For 11 point defects in crystals that contain scandium, the following table gives the change in volume per atom and distance to the site's neighbours as calculated with MACE-MPA-0 in MACE 0.3.16.

| crystal | crystal structure | defect | change in volume (%) | mean distance to neighbours (Å) |
|---|---|---|---|---|
| Sc2Al | P6_3/mmc | Si-doped, cell of 36 atoms | −1.0 | 3.0497 |
| ScAlAs2 | R-3m | 12.5% S | −0.7 | 2.7158 |
| ScAuGe | P6_3mc | Pt-doped, cell of 36 atoms | −0.3 | 2.6764 |
| ScNi3 | Cu3Au type | 4.17% Co | 0.0 | 2.6185 |
| Sc2ZrAs2Se2 | Pmmm | S-doped, cell of 28 atoms | −0.8 | 2.6184 |
| Sc3InN | Pm-3m | O-doped, cell of 40 atoms | 0.2 | 2.2809 |
| Sc2AlInO6 | R3 | Ce-doped, cell of 40 atoms | 2.3 | 2.2596 |
| ScGaIn2O6 | R3 | Sn-doped, cell of 40 atoms | 0.0 | 2.1340 |
| ScVO4 | I4_1/a | In-doped, cell of 24 atoms | 3.3 | 2.0768 |
| ScFeO3 | R32 | Pt-doped, cell of 40 atoms | 0.0 | 2.0717 |
| Sc3PO7 | R3m | 3.57% F | 0.8 | 1.6790 |

The change in volume per atom ranges from −1.0 % for Si-doped Sc2Al to 3.3 % for In-doped ScVO4. In most cases, a crystal with a larger distance to the site's neighbours has a smaller change in volume per atom. The tendency does not hold for Ce-doped Sc2AlInO6 and Pt-doped ScFeO3. With 2.2596 Å against 2.0717 Å, Ce-doped Sc2AlInO6 has the larger distance to the site's neighbours, yet its change in volume per atom is larger: 2.3 % against 0.0 %. Averaged over the 5 crystals that contain oxygen, the change in volume per atom is 1.3 %, compared with −0.4 % for the rest. In-doped ScVO4 and Pt-doped ScFeO3 have nearly the same distance to the site's neighbours, 2.0768 Å and 2.0717 Å, but their change in volume per atom differs clearly: 3.3 % against 0.0 %.